# Minimum direct gaps of crystals that contain strontium

For this exercise I calculated the minimum direct gaps of 18 crystals that contain strontium with PBE, running CP2K, and collected the results in the table below. The mean atomic mass in the table is not a result of the calculations. It follows from the formula alone.

| crystal | structure | mean atomic mass (u) | minimum direct gap (eV) |
|---|---|---|---|
| SrTi2PbO6 | Pmm2 | 48.65 | 2.8 |
| Sr2SnS4 | Ama2 | 60.31 | 2.4 |
| BaSrHf2O6 | Amm2 | 67.79 | 4.0 |
| Sr2NiTeO6 | Immm | 45.75 | 1.0 |
| SrTiO3 | P6_3/mmc | 36.70 | 1.8 |
| BaSrSb4O12 | P2/m | 50.22 | 2.9 |
| SrHF | half-Heusler | 35.88 | 4.7 |
| Sr2GaSbO6 | I4/m | 46.27 | 1.2 |
| SrCdF4 | P4/mmm | 46.00 | 4.1 |
| Sr2HfPbO6 | I4/m | 65.69 | 2.2 |
| SrLiSbS3 | P2_1/c | 52.08 | 1.6 |
| Sr2Zr2Se5O | Amm2 | 76.85 | 0.4 |
| BaSrTi2O6 | I4mm | 41.67 | 1.8 |
| SrHf2SnO6 | Amm2 | 65.93 | 3.5 |
| SrBiBrO2 | Cmcm | 81.70 | 3.3 |
| SrCaSi | Pnma | 51.93 | 0.5 |
| Rb2SrCaBr6 | P2_1/c | 77.81 | 4.4 |
| SrTi2SnO6 | R32 | 39.81 | 1.4 |

Among these crystals, knowing the mean atomic mass tells me little about the minimum direct gap. The largest minimum direct gap in the table belongs to SrHF (4.7 eV), the smallest to Sr2Zr2Se5O (0.4 eV). A similar mean atomic mass does not guarantee a similar minimum direct gap. For Sr2GaSbO6 I get 46.27 u and 1.2 eV, for SrCdF4 46.00 u and 4.1 eV.